## Density and lattice parameter a of crystals of space group Pmmm that contain oxygen

The table lists the density and lattice parameter a of 9 crystals of space group Pmmm that contain oxygen, calculated with SevenNet-l3i5 in SevenNet.

```
crystal     density (g/cm³)   a (Å)
Hf2TiWO8              8.130  3.1882
Zr3HfO8               7.128  3.6287
HfSiSn2O8             6.826  3.1111
BaSrHfTiO6            6.676  4.1015
Zr3NbO8               6.086  3.6312
Zr3SiO8               5.656  3.6657
CaCuSeO               4.403  3.8928
KNaNbVO6              4.137  3.9503
Li7InO4               2.737  3.1086
```

The largest lattice parameter a in the table belongs to BaSrHfTiO6, at 4.1015 Å, and the smallest to Li7InO4, at 3.1086 Å. Sorting the crystals by lattice parameter a reveals no clear pattern in the density. HfSiSn2O8 and Li7InO4 show that a similar lattice parameter a need not mean a similar density. The lattice parameters a are 3.1111 Å and 3.1086 Å, the densities 6.826 g/cm³ and 2.737 g/cm³.